**Computed band gap and formation energy for crystals of space group Ama2 that contain nitrogen**

We report here the band gap and formation energy of 6 crystals of space group Ama2 that contain nitrogen, as calculated at the PBE level in VASP 6.6.1. The mean atomic mass is not a calculated quantity but follows directly from the chemical formula.

```
crystal    mean atomic mass (u)  band gap (eV)  formation energy (eV/atom)
Al2GaBN4                  23.82          2.994                      −0.945
Al2GaInN4                 36.82          1.844                      −0.754
AlGaIn2N4                 47.80          0.724                      −0.363
HfVN2                     64.36          0.000                      −1.300
TaNbN2                    75.47          0.000                      −1.166
Ta3CN2                    97.15          0.000                      −0.896
```

In general, the mean atomic mass tends to be lower where the band gap is larger. The mean band gap is 1.854 eV for the 3 crystals that contain gallium and 0.000 eV for those that do not. The calculations say nothing about the synthesisability of these crystals, some of which have been proposed only on paper.